Using UPET 0.3.1 at the PET-OMAD-S level, the density and volume per atom were obtained for 17 crystals of space group Pm. They are listed below.

\begin{tabular}{lrr}
\hline
crystal & density (g/cm³) & volume per atom (Å³) \\
\hline
Sr6Ca5La3 & 3.1 & 43.26 \\
Ba4I5Cl3 & 4.9 & 36.52 \\
Pb4Te2SeS & 7.8 & 31.93 \\
Cd4SeS3 & 5.1 & 25.53 \\
Al7InSb3As2P3 & 3.8 & 24.63 \\
Al4SbAsP2 & 3.3 & 23.03 \\
AlGaIn5BP8 & 4.4 & 22.07 \\
MgZn2CdS4 & 3.8 & 21.36 \\
Cu4Bi3SbS8 & 6.3 & 20.86 \\
SbP3 & 4.4 & 20.24 \\
InCu3Ag2Sn2 & 9.0 & 17.48 \\
Ag3Ir3W4Mo2 & 16.7 & 15.14 \\
NiPtSiGe & 10.5 & 13.96 \\
ScRh6Se2C2 & 9.2 & 13.90 \\
HfV3Si4 & 6.6 & 13.86 \\
Ni2PtRuSi4 & 8.4 & 13.06 \\
TaNb2CN2 & 9.8 & 11.49 \\
\hline
\end{tabular}

There is a general tendency for the volume per atom to decrease as the density increases. The tendency does not hold for Pb4Te2SeS and SbP3. Although Pb4Te2SeS has the higher density of the two (7.8 g/cm³, 4.4 g/cm³), its volume per atom of 31.93 Å³ is larger than the 20.24 Å³ of SbP3. Pb4Te2SeS takes up more room per atom than SbP3, yet it is denser. The reason is the mean atomic mass, which is 149.4 u for Pb4Te2SeS and only 53.7 u for SbP3. Ba4I5Cl3 and Al4SbAsP2 are a further exception. Ba4I5Cl3 has the higher density (4.9 g/cm³ against 3.3 g/cm³), yet its volume per atom of 36.52 Å³ is larger than that of Al4SbAsP2, which is 23.03 Å³. The mean atomic mass of Ba4I5Cl3 is 107.5 u, compared with 45.8 u for Al4SbAsP2. This heavier mass more than makes up for its larger volume per atom, so Ba4I5Cl3 is the denser. The density ranges from 3.1 g/cm³ for Sr6Ca5La3 to 16.7 g/cm³ for Ag3Ir3W4Mo2. The mean density is 4.0 g/cm³ over the 4 crystals that contain phosphorus and 7.8 g/cm³ over the remainder.